**Table of change in volume per atom and distance to the site's neighbours for point defects in crystals that contain indium**

The table below lists the change in volume per atom and distance to the site's neighbours of 12 point defects in crystals that contain indium, as calculated with GFN1-xTB in tblite.

| crystal | crystal structure | defect | change in volume (%) | mean distance to neighbours (Å) |
|---|---|---|---|---|
| In6AsP5 | P3m1 | Se-doped, cell of 36 atoms | 1.1 | 2.687 |
| AlGa2InAs4 | P3m1 | 25% Sn | 1.6 | 2.650 |
| Ga5InP6 | P3m1 | 6.67% Zn | 0.6 | 2.546 |
| GaIn2As3 | P3m1 | 16.7% Ge | 1.0 | 2.526 |
| Al2GaInP4 | Cm | 12.5% Si | -0.1 | 2.270 |
| In4As3P | R3m | Se-doped, cell of 32 atoms | 1.1 | 2.688 |
| InAs | zinc blende | 12.5% Pb | 3.1 | 2.756 |
| GaIn6P7 | R3m | 16.7% Ge | -2.9 | 2.433 |
| GaIn5P6 | P3m1 | 6.67% Sn | -0.3 | 2.521 |
| Ga2InAs2P | P3m1 | 5.56% S | 0.4 | 2.560 |
| AlIn2P3 | P3m1 | 25% Hg | -0.9 | 2.587 |
| AlIn4P5 | R3m | 25% Zn | -1.0 | 2.542 |

The smallest distance to the site's neighbours was calculated for Al2GaInP4 with 12.5% Si, 2.270 Å, whereas InAs with 12.5% Pb reaches the largest distance to the site's neighbours in the set, 2.756 Å. When the crystals are compared in pairs, the one with the larger distance to the site's neighbours usually also has the larger change in volume per atom. This does not hold for AlIn2P3 with 25% Hg compared with GaIn2As3 with 16.7% Ge. With a larger distance to the site's neighbours, 2.587 Å versus 2.526 Å, AlIn2P3 with 25% Hg nonetheless has a smaller change in volume per atom, -0.9 % versus 1.0 %. Similarly, the results for AlIn4P5 with 25% Zn and Al2GaInP4 with 12.5% Si do not fit the tendency. With 2.542 Å and 2.270 Å, respectively, the distance to the site's neighbours is larger for AlIn4P5 with 25% Zn, but the change in volume per atom of AlIn4P5 with 25% Zn, -1.0 %, is smaller than that of Al2GaInP4 with 12.5% Si, -0.1 %. Separating the 6 crystals that contain arsenic from the others gives mean distances to the site's neighbours of 2.644 Å and 2.483 Å, respectively.